The table lists 13 crystals with the rock-salt structure. For each, it gives the elastic constant C11, lattice parameter a and net spin moment per atom. The values were calculated with PBE in VASP.

```
crystal	C11 (GPa)	a (Å)	net moment per atom (μB)
CrTe	130	5.7219	2.0
EuS	137	5.8392	3.5
NdSe	138	6.0329	1.8
CrC	466	4.0641	0.7
PrP	161	5.8576	1.0
EuSe	116	6.0965	3.5
NdS	168	5.7825	1.8
PrN	217	5.0701	0.9
EuO	201	5.0568	3.5
MnS	110	5.0968	2.2
ErS	184	5.5694	1.1
EuTe	92	6.5207	3.5
TbN	294	4.9086	3.0
```

The highest elastic constant C11 belonged to CrC. It came to 466 GPa. The lowest belonged to EuTe, at 92 GPa. Elastic constant C11 and lattice parameter a tended to move in opposite directions. A higher elastic constant C11 usually came with a smaller lattice parameter a. Compare PrP with MnS. The elastic constant C11 of PrP was 161 GPa, that of MnS was 110 GPa. The lattice parameter a came to 5.8576 Å and 5.0968 Å. So the lattice parameter a of PrP was larger, against the tendency. Consider EuO 201 GPa, EuS 137 GPa, EuSe 116 GPa, EuTe 92 GPa. Only one element changed, moving down a group. The elastic constant C11 decreased every time.